For 8 crystals that contain fluorine, the band gaps were computed at the r2SCAN+rVV10 level with the unnamed code. The results are collected in the table. The mean atomic mass given in the table is derived from the formula, not from the calculations.

| crystal | mean atomic mass (u) | band gap (eV) |
|---|---|---|
| HgF (I4/mmm) | 110 | 1.56 |
| InF3 (R-3c) | 43 | 5.12 |
| CuF2 (P2_1/c) | 34 | 0.70 |
| K2NiF4 (I4/mmm) | 30 | 2.51 |
| ScF3 (R-3c) | 25 | 7.42 |
| NaF (CsCl type) | 21 | 7.10 |
| SiF4 (I-43m) | 21 | 8.80 |
| MgF2 (Pa-3) | 21 | 8.04 |

Among the crystals listed, SiF4 has the largest band gap, at 8.80 eV, and CuF2 the smallest, at 0.70 eV. Where the mean atomic mass is higher, the band gap is, as a rule, smaller. An exception is formed by HgF and CuF2: the mean atomic mass of HgF (110 u) is higher than that of CuF2 (34 u), yet its band gap (1.56 eV) is larger than that of CuF2 (0.70 eV).